# A survey of mean nearest-neighbour distance and layer spacing in sheets that contain sulfur

The following table gathers calculated values of the mean nearest-neighbour distance and layer spacing for 12 sheets that contain sulfur. All of them come from vdW-DF-cx calculations carried out in SIESTA.

```
crystal                  form  mean nearest-neighbour distance (Å)  layer spacing (Å)
CoSBr                2 layers                                 2.29             7.8618
ReMoS4               2 layers                                 2.40             6.0629
MoS2       parallel, S over S                                 2.41             6.7904
Zn2In2S5             2 layers                                 2.42            15.3773
TiS2      parallel, S over Ti                                 2.42             5.8686
TaS2                 2 layers                                 2.47             5.9315
TiSnS4               2 layers                                 2.48             5.6953
PtSnSe3S             2 layers                                 2.52             5.5738
HfS2                 2 layers                                 2.54             5.7921
TaWTe2S2             2 layers                                 2.55             6.3362
YBi2SbS6             2 layers                                 2.70             9.1223
SnTeS                3 layers                                 2.77             6.0897
```

Of the crystals in the table, Zn2In2S5 has the largest layer spacing, at 15.3773 Å, and PtSnSe3S the smallest, at 5.5738 Å. No clear connection between the layer spacing and the mean nearest-neighbour distance emerges from these data.